For this exercise, the distance to the site's neighbours, change in volume per atom and maximum gap near the Fermi level of 10 tin-doped crystals that contain sulfur were calculated with r2SCAN+rVV10, using the unnamed plane-wave code, and collected in the table below.

```
crystal     crystal structure                      defect  mean distance to neighbours (Å)  change in volume (%)  max. gap near the Fermi level (eV)
ZrP2S6                 P4_2/m  Sn-doped, cell of 36 atoms                             2.41                 3.131                                1.83
WS2                  P6_3/mmc  Sn-doped, cell of 24 atoms                             2.51                 3.309                                0.65
SrAlGaS4               P4/nbm  Sn-doped, cell of 28 atoms                             2.54                 1.457                                2.24
AlAgS2                   P3m1  Sn-doped, cell of 36 atoms                             2.62                 2.400                                1.44
GeS                      Pnma  Sn-doped, cell of 32 atoms                             2.63                 1.106                                1.30
CrCuS2                    R3m  Sn-doped, cell of 28 atoms                             2.67                 3.108                                0.43
ZnS               zinc blende  Sn-doped, cell of 32 atoms                             2.71                 3.586                                1.46
Al4TeSeS2                P3m1  Sn-doped, cell of 32 atoms                             2.75                -0.274                                0.72
MoS2                 P6_3/mmc  Sn-doped, cell of 24 atoms                             2.98                 3.418                                0.42
Bi4Sb2Te8S               C2/m  Sn-doped, cell of 30 atoms                             3.06                -1.117                                0.33
```

We found no clear connection between change in volume per atom and distance to the site's neighbours among these crystals. At one end of the range stood Sn-doped ZnS, with a change in volume per atom of 3.586 %, the largest change in volume per atom in the table. At the other end stood Sn-doped Bi4Sb2Te8S, with -1.117 %.